## Maximum atomic spin moment and formation energy in crystals of space group I-4

Calculations with PBE in VASP provide the maximum atomic spin moment and formation energy of the 12 crystals of space group I-4 compiled below.

```
crystal    max. spin moment of an atom (μB)  formation energy (eV/atom)
NiPd2P                                 0.00                       -0.41
V3Ni3Sb4                               1.72                        0.04
FeTc2As                                2.05                       -0.04
LiNiAsO4                               1.57                       -1.26
BaCoSnTe4                              2.06                       -0.43
MnGa2S4                                4.22                       -0.66
La3Cr3Bi4                              3.79                       -0.23
Cr2NiP                                 0.00                       -0.38
FeCoPdB                                2.65                       -0.05
LiFeAsO4                               3.52                       -1.39
MnFeNiB                                1.76                       -0.20
Fe2NiP                                 2.27                       -0.39
```

Sorting the crystals by formation energy does not produce any clear ordering in maximum atomic spin moment. The 3 crystals that contain phosphorus have a mean maximum atomic spin moment of 0.76 μB, the others one of 2.59 μB.